# Mean nearest-neighbour distance and density of states near the Fermi level for a set of films with (110) faces

The table below lists 10 films with (110) faces with their mean nearest-neighbour distance and density of states near the Fermi level, all calculated with PBE in SIESTA 5.4.2.

```
crystal        crystal structure                    film  mean nearest-neighbour distance (Å)  DOS within 0.2 eV of the Fermi level (states/eV per atom)
AlRu(110)              CsCl type                   8.4 Å                                 2.59                                                      0.899
AlPd(110)              CsCl type                   6.5 Å                                 2.62                                                      0.432
HgRu2Si(110)              P4/mmm                   4.1 Å                                 2.58                                                      1.795
IrRu(110)                      –  8 Å, Ir at the surface                                 2.61                                                      1.298
NiSi(110)                   Pnma                   8.4 Å                                 2.25                                                      0.349
ScTaZnPt(110)                  –  9 Å, Ta at the surface                                 2.67                                                      0.942
TaAl(110)                 P4/mmm                   6.0 Å                                 2.82                                                      0.677
Ru(110)                      fcc                   9.4 Å                                 2.60                                                      1.419
Ti2ZnPt(110)                P4mm                   6.8 Å                                 2.64                                                      1.082
Al2CuAg(110)                   –  8 Å, Ag at the surface                                 2.63                                                      0.356
```

The density of states near the Fermi level does not follow the mean nearest-neighbour distance in any obvious way here. For the density of states near the Fermi level, the range runs from 0.349 states/eV per atom for NiSi(110) up to 1.795 states/eV per atom for HgRu2Si(110).